Maximum gap near the Fermi level, distance to the site's neighbours and substitution energy of germanium-doped crystals

We calculated the maximum gap near the Fermi level, distance to the site's neighbours and substitution energy of 6 germanium-doped crystals with PBEsol. The calculations were run in VASP. The results are in the table.

| crystal | crystal structure | defect | max. gap near the Fermi level (eV) | mean distance to neighbours (Å) | substitution energy (eV) |
|---|---|---|---|---|---|
| Sc3InN4 | I4/mmm | Ge-doped, cell of 32 atoms | 0.36 | 2.190 | 0.531 |
| ScAl2InN4 | R3m | Ge-doped, cell of 32 atoms | 0.76 | 2.187 | 0.663 |
| ZnGa4CdO8 | F-43m | Ge-doped, cell of 28 atoms | 1.69 | 1.954 | 1.661 |
| Al2AsP | R3m | Ge-doped, +1.2% biaxial strain in the (0001) plane, cell of 28 atoms | 1.08 | 2.451 | 1.983 |
| Al3Sb2P | I-4m2 | Ge-doped, cell of 30 atoms | 0.80 | 2.516 | 1.444 |
| InAlSb2 | P-4m2 | Ge-doped, cell of 32 atoms | 0.49 | 2.551 | 0.644 |

There is a trend in the table. Crystals with a higher substitution energy tend to have a larger maximum gap near the Fermi level. Ge-doped Al2AsP and Ge-doped ZnGa4CdO8 go against this trend. The substitution energy of Ge-doped Al2AsP is higher (1.983 eV against 1.661 eV). But its maximum gap near the Fermi level is smaller (1.08 eV against 1.69 eV). We split the table into two groups. The 3 crystals that contain indium have a mean substitution energy of 0.613 eV. The others average 1.696 eV.